**Point defects in crystals that contain nitrogen: distance to the site's neighbours, change in volume per atom and substitution energy**

Please find below the distance to the site's neighbours, change in volume per atom and substitution energy of 15 point defects in crystals that contain nitrogen, which I calculated with PET-OMat-S+D3(BJ) in UPET.

| crystal | crystal structure | defect | mean distance to neighbours (Å) | change in volume (%) | substitution energy (eV) |
|---|---|---|---|---|---|
| GaAlN2 | Cm | P-doped, cell of 24 atoms | 2.19 | 5.65 | 3.17 |
| Al2GaN3 | Cm | Pb-doped, cell of 36 atoms | 2.16 | 3.11 | 6.05 |
| Al5GaN6 | P31m | As-doped, cell of 36 atoms | 2.26 | 4.60 | 5.04 |
| Sc3AlN4 | R-3m | Ge-doped, cell of 32 atoms | 2.11 | 0.30 | 3.09 |
| SiGe3N4O2 | P1 | C-doped, cell of 30 atoms | 1.84 | 0.97 | 3.09 |
| BeSiN2 | Pna2_1 | Se-doped, cell of 64 atoms | 2.12 | 2.29 | 4.79 |
| Ba3SrH6Se12N2 | P-6 | P-doped, cell of 24 atoms | 1.64 | −0.40 | 0.72 |
| Si3N4 | P6_3/m | Al-doped, cell of 28 atoms | 1.83 | 1.72 | 1.08 |
| GaIn2N3 | P3m1 | Al-doped, cell of 36 atoms | 1.97 | −0.50 | −1.62 |
| Ge3N4 | Fd-3m | Si-doped, cell of 28 atoms | 1.81 | −1.57 | −1.80 |
| YScAl2N4 | P2/m | Zn-doped, cell of 32 atoms | 2.24 | 1.08 | 3.19 |
| InN | wurtzite | P-doped, cell of 48 atoms | 1.71 | −1.86 | −0.46 |
| GaN | zinc blende | Ru-doped, cell of 32 atoms | 1.99 | 0.86 | 4.47 |
| AlGaInN3 | Imm2 | Cd-doped, cell of 30 atoms | 2.22 | 0.40 | 1.76 |
| Si2N2O | Cmc2_1 | Sb-doped, cell of 30 atoms | 2.05 | 3.47 | 6.06 |

The change in volume per atom and the substitution energy tend to rise together: crystals with a larger change in volume per atom mostly show a higher substitution energy. This does not hold for P-doped GaAlN2 and Pb-doped Al2GaN3. The change in volume per atom of P-doped GaAlN2 is larger, at 5.65 % against 3.11 %, but its substitution energy is lower, at 3.17 eV against 6.05 eV. A further exception concerns Al-doped Si3N4 and Ru-doped GaN: Al-doped Si3N4 has the larger change in volume per atom of the two (1.72 % against 0.86 %), yet its substitution energy is lower than that of Ru-doped GaN (1.08 eV against 4.47 eV). The mean substitution energy is −0.11 eV for the 3 crystals that contain indium, against 3.25 eV for the rest.

The defect energies are for neutral defects, with atoms exchanged with the pure elements.